This table holds calculated lattice parameter a and elastic constant C12 for 11 crystals with the rock-salt structure. The method is PET-OMAD-S, and the program is UPET 0.3.1.

```
crystal  a (Å)  C12 (GPa)
LuSe      5.61         16
SnPb      6.23         16
BaS       6.35         17
SnS       5.74         18
YS        5.46         22
LuTe      6.01         26
ZrB       4.87         36
LuS       5.31         53
TaB       4.57         87
CdO       4.70        105
NbC       4.45        129
```

In the series LuS 53 GPa, LuSe 16 GPa, LuTe 26 GPa, one element moves down its group, but the elastic constant C12 neither rises nor falls all the way. Crystals with a higher elastic constant C12 mostly have a smaller lattice parameter a. Against this tendency, the elastic constant C12 of LuTe exceeds that of LuSe (26 GPa against 16 GPa), while its lattice parameter a is larger: 6.01 Å against 5.61 Å.